### Crystals of three elements compared by formation energy, density, mean nearest-neighbour distance and density of states near the Fermi level

For 7 crystals of three elements, the following table gives the formation energy, density, mean nearest-neighbour distance and density of states near the Fermi level. All values were calculated with r2SCAN, using GPAW.

| crystal | structure | formation energy (eV/atom) | density (g/cm³) | mean nearest-neighbour distance (Å) | DOS within 0.2 eV of the Fermi level (states/eV per atom) |
|---|---|---|---|---|---|
| Al5NiCu | Cm | -0.2174 | 4.3 | 2.5309 | 0.316 |
| BaBe2Sb2 | I4/mmm | -0.4426 | 5.4 | 2.7521 | 0.045 |
| TiSiGe | F222 | -0.4384 | 5.5 | 2.5805 | 0.343 |
| ZrVN2 | P4/mmm | -1.5271 | 6.5 | 2.2183 | 0.439 |
| LaPd2Sb2 | P4/nmm | -0.9560 | 8.6 | 2.8076 | 0.349 |
| TaNbN | Cm | -1.0520 | 11.9 | 2.1501 | 0.346 |
| NaPt3B | P6/mmm | -0.4925 | 13.9 | 2.2721 | 0.283 |

Looking down the column for density of states near the Fermi level, we find the highest value for ZrVN2 (0.439 states/eV per atom) and the lowest for BaBe2Sb2 (0.045 states/eV per atom). As a rule, though not always, the crystals whose formation energy is higher are those whose density of states near the Fermi level is lower. Compare Al5NiCu with BaBe2Sb2. The formation energy of Al5NiCu is -0.2174 eV/atom, that of BaBe2Sb2 -0.4426 eV/atom, and yet the density of states near the Fermi level of Al5NiCu (0.316 states/eV per atom) is higher than that of BaBe2Sb2 (0.045 states/eV per atom). Likewise, TiSiGe and NaPt3B do not follow the pattern. The formation energy of TiSiGe is higher than that of NaPt3B (-0.4384 eV/atom and -0.4925 eV/atom respectively), whereas its density of states near the Fermi level is higher (0.343 states/eV per atom against 0.283 states/eV per atom). Compare BaBe2Sb2 and TiSiGe. Their formation energy is almost equal, at -0.4426 eV/atom and -0.4384 eV/atom, whereas the density of states near the Fermi level is 0.045 states/eV per atom for the one and 0.343 states/eV per atom for the other.